### Point defects in crystals that contain carbon compared by density of states near the Fermi level and substitution energy

Calculations with PBE in CP2K supplied the density of states near the Fermi level and substitution energy shown for the 9 point defects in crystals that contain carbon in this table.

```
crystal   crystal structure                                                              defect  DOS within 0.4 eV of the Fermi level (states/eV per atom)  substitution energy (eV)
HfMoC                  P3m1                                           O-doped, cell of 27 atoms                                                      0.508                     -2.21
NbMo2CN2               P3m1                                           B-doped, cell of 24 atoms                                                      0.281                      0.07
TaC               rock salt                                           B-doped, cell of 32 atoms                                                      0.322                      0.21
TaSiC2               P6_3mc                                          Fe-doped, cell of 32 atoms                                                      0.343                      1.14
Hf2TiC3               P-3m1                                           B-doped, cell of 24 atoms                                                      0.188                      1.18
SiGe2C                P-4m2                                          In-doped, cell of 32 atoms                                                      0.170                      1.74
SiC                    Pmm2  H-doped, +2.4% biaxial strain in the (010) plane, cell of 32 atoms                                                      0.212                      2.06
LaB4C2                 Amm2                                          Hf-doped, cell of 28 atoms                                                      0.178                      2.10
Zr2HfCN2               I4mm                                          Mo-doped, cell of 30 atoms                                                      0.248                      3.01
```

No crystal here exceeds O-doped HfMoC in density of states near the Fermi level, and none falls below In-doped SiGe2C, whose value of 0.170 states/eV per atom compares with 0.508 states/eV per atom for O-doped HfMoC. There is a broad tendency for the density of states near the Fermi level to move opposite to the substitution energy, so that a higher substitution energy mostly comes with a lower density of states near the Fermi level. Not every pair follows it, however. For Mo-doped Zr2HfCN2 the substitution energy is 3.01 eV and for In-doped SiGe2C it is 1.74 eV, so Mo-doped Zr2HfCN2 has the higher substitution energy, but its density of states near the Fermi level of 0.248 states/eV per atom is higher than the 0.170 states/eV per atom found for In-doped SiGe2C.